**Calculated distance to the site's neighbours and change in volume per atom for point defects in crystals that contain zinc**

Below are distance to the site's neighbours and change in volume per atom of 13 point defects in crystals that contain zinc. None of the values is measured. They were computed in Quantum ESPRESSO 7.5 with PBEsol.

| crystal | crystal structure | defect | mean distance to neighbours (Å) | change in volume (%) |
|---|---|---|---|---|
| Zn3HgSe2S2 | Amm2 | 25% Sb | 2.5543 | 4.341 |
| ZnCu2GeSe2S2 | Pmn2_1 | 12.5% I | 2.6719 | 3.721 |
| MgZn2S3 | R3m | Ga-doped, cell of 24 atoms | 2.4441 | 1.989 |
| Zn2Hg2SeS3 | P3m1 | Sb-doped, cell of 32 atoms | 2.5692 | 1.727 |
| ZnTe | zinc blende | Ga-doped, cell of 32 atoms | 2.7460 | 1.344 |
| Zn4CdS5 | I-4m2 | 25% Li | 2.4301 | 0.630 |
| Zn11Co2 | I-43m | Ga-doped, cell of 26 atoms | 2.7053 | 0.474 |
| ZnCd2Te2Se | Imm2 | V-doped, cell of 30 atoms | 2.5883 | 0.281 |
| ZnCdO2 | P3m1 | 5.56% N, −2.4% biaxial strain in the (0001) plane | 2.0823 | 0.233 |
| MnZn | CsCl type | 6.25% Ga | 2.5298 | -0.212 |
| ZnAg3 | P6_3/mmc | 16.7% Cu | 2.8041 | -0.540 |
| ZnHgTeS | P3m1 | Ag-doped, cell of 32 atoms | 2.4946 | -1.145 |
| ZnCdSe2 | P-4m2 | B-doped, cell of 32 atoms | 2.1166 | -1.466 |

No crystal here exceeds Zn3HgSe2S2 with 25% Sb in change in volume per atom, at 4.341 %. None falls below B-doped ZnCdSe2, at -1.466 %. The distance to the site's neighbours and the change in volume per atom show no clear relation in this table. Compare Zn3HgSe2S2 with 25% Sb and Sb-doped Zn2Hg2SeS3. Their distances to the site's neighbours are 2.5543 Å and 2.5692 Å, nearly equal. Their changes in volume per atom are 4.341 % and 1.727 %, clearly apart.